The gap between filled and empty levels, defect formation energy and outward shift of the neighbours in this table came from PBEsol calculations run in the unnamed code, one for each of the 11 point defects in crystals that contain carbon.

```
crystal  crystal structure                                            defect  gap between filled and empty levels (eV)  defect formation energy (eV)  mean outward shift of neighbours (Å)
HfSiC2                 R3m                      Si vacancy, cell of 27 atoms                                     0.000                         7.066                                 0.446
K2CO3                 C2/c                       C vacancy, cell of 35 atoms                                     2.493                         6.707                                -0.333
CaCO3                 R-3c                       O vacancy, cell of 39 atoms                                     3.220                         4.990                                -0.285
SnC                 P6_3mc  Sn-on-C antisite (site 1 of 3), cell of 48 atoms                                     0.000                         4.551                                 0.337
Si4SnC5                R3m  C-on-Si antisite (site 2 of 4), cell of 30 atoms                                     0.353                         4.165                                -0.223
TiSiC2                 R3m                C-on-Ti antisite, cell of 64 atoms                                     0.842                         3.922                                -0.359
Si5SnC6               P3m1         C vacancy (site 4 of 6), cell of 47 atoms                                     0.000                         3.596                                 0.012
SiC                 P6_3mc         C vacancy (site 1 of 3), cell of 47 atoms                                     0.247                         3.424                                 0.036
HC2N3               Cmc2_1                       H vacancy, cell of 47 atoms                                     0.363                         2.449                                 0.067
NiCN2                 Cmcm                      Ni vacancy, cell of 31 atoms                                     0.000                         0.949                                 0.149
VGaC2                   Cm        C vacancy (site 8 of 10), cell of 39 atoms                                     0.000                        -0.091                                -0.004
```

Of all the crystals, the Si vacancy in HfSiC2 had the largest outward shift of the neighbours, 0.446 Å, and the C-on-Ti antisite in TiSiC2 had the smallest outward shift of the neighbours, -0.359 Å. When we lined up gap between filled and empty levels against outward shift of the neighbours, the crystals with a larger gap between filled and empty levels mostly had a smaller outward shift of the neighbours, though not in every case. An exception we marked was the H vacancy in HC2N3. Its gap between filled and empty levels of 0.363 eV was larger than the 0.000 eV of the C vacancy in VGaC2, but its outward shift of the neighbours of 0.067 Å came out larger than the -0.004 Å of the C vacancy in VGaC2.